This section records the minimum direct gap and ionisation energy calculated for 11 films with (11-20) faces that contain arsenic. All values came from r2SCAN calculations carried out in VASP. Before these calculations, the structures had been relaxed using PBEsol.

| crystal | crystal structure | film | minimum direct gap (eV) | ionisation energy (eV) |
|---|---|---|---|---|
| SrCd2SbAs(11-20) | – | 9 Å, As at the surface | 0.9 | 3.88 |
| GaInBiAs(11-20) | R3m | 11.0 Å | 0.6 | 4.55 |
| GaIn4Sb3As2(11-20) | R3m | 6.7 Å | 0.7 | 4.89 |
| ZnGeAs2(11-20) | R3m | 8.0 Å | 0.7 | 5.07 |
| InAs(11-20) | wurtzite | 12.9 Å | 1.1 | 5.21 |
| Al4SbAs2P(11-20) | R3m | 6.1 Å | 0.2 | 5.34 |
| GaIn4As5(11-20) | R3m | 4.2 Å | 2.0 | 5.35 |
| AlInAsP(11-20) | R3m | 10.2 Å | 1.5 | 5.46 |
| AlBAs2(11-20) | R3m | 3.7 Å | 1.8 | 5.73 |
| Al3In2AsP4(11-20) | R3m | 8.0 Å | 1.9 | 5.76 |
| Al3AsP2(11-20) | P3m1 | 7.8 Å | 1.7 | 5.89 |

The highest ionisation energy in the table was that of Al3AsP2(11-20) (5.89 eV), and the lowest was that of SrCd2SbAs(11-20) (3.88 eV). Crystals with a larger minimum direct gap tended to have a higher ionisation energy as well.

This tendency did not hold for SrCd2SbAs(11-20) and Al4SbAs2P(11-20). Although SrCd2SbAs(11-20) had the larger minimum direct gap (0.9 eV against 0.2 eV), its ionisation energy of 3.88 eV was lower than the 5.34 eV of Al4SbAs2P(11-20). For the 5 crystals in the table that contain aluminium, the ionisation energy averaged 5.64 eV. The remaining crystals averaged 4.83 eV.